Below you will find 14 crystals of space group R-3m. Their mean nearest-neighbour distance, formation energy and density were calculated with LDA, and Quantum ESPRESSO 7.5 was the program used.

```
crystal   mean nearest-neighbour distance (Å)  formation energy (eV/atom)  density (g/cm³)
Ta2N                                    2.159                      -1.010             16.2
ZrTi4N5                                 2.110                      -2.160              6.1
SiGe5N8                                 1.893                      -0.511              6.3
Sc2ZrB6                                 2.027                      -0.978              4.7
W2N                                     2.141                      -0.374             18.0
ScSiO                                   2.166                      -2.315              3.5
Zr5Si2C3                                2.379                      -0.887              6.1
Pb2SeS                                  2.949                      -0.574              8.3
Hf2VB6                                  1.967                      -0.929              9.7
AlAg                                    2.736                      -0.091              7.1
Sb2Te3                                  3.016                      -0.117              6.8
AuPd                                    2.782                      -0.055             16.4
YScN2                                   2.292                      -2.159              5.4
RbLaF4                                  2.398                      -3.900              4.7
```

Among these crystals, AuPd has the highest formation energy (-0.055 eV/atom). The lowest value, -3.900 eV/atom, is found for RbLaF4. As a general pattern, the formation energy tends to be higher where the density is higher. Some crystals may not follow it. Looking closely, Ta2N and SiGe5N8 do not fit the pattern. The density is 16.2 g/cm³ for Ta2N and 6.3 g/cm³ for SiGe5N8, while the formation energy is -1.010 eV/atom for Ta2N and -0.511 eV/atom for SiGe5N8, so the formation energy of Ta2N is lower.